### The effective hole mass and birefringence of crystals of space group P3m1

For 7 crystals of space group P3m1 we have calculated the effective hole mass and birefringence with PBE, using Quantum ESPRESSO, and the results are collected in the following table.

| crystal | hole mass (mₑ) | birefringence, extraordinary less ordinary index |
|---|---|---|
| Mg2PI | 0.405 | −0.061 |
| SiC | 0.566 | 0.039 |
| Mg3Se2S | 0.593 | −0.005 |
| Si5SnC6 | 0.609 | 0.085 |
| Si7SnC8 | 0.622 | 0.090 |
| AlBN2 | 0.876 | −0.007 |
| ScBN2 | 1.136 | −0.169 |

In this set of crystals, knowing the effective hole mass tells us little about the birefringence. The two show no clear connection. If we separate the 3 crystals that contain carbon from the rest, the mean birefringence is 0.071 in the first group and -0.061 in the second.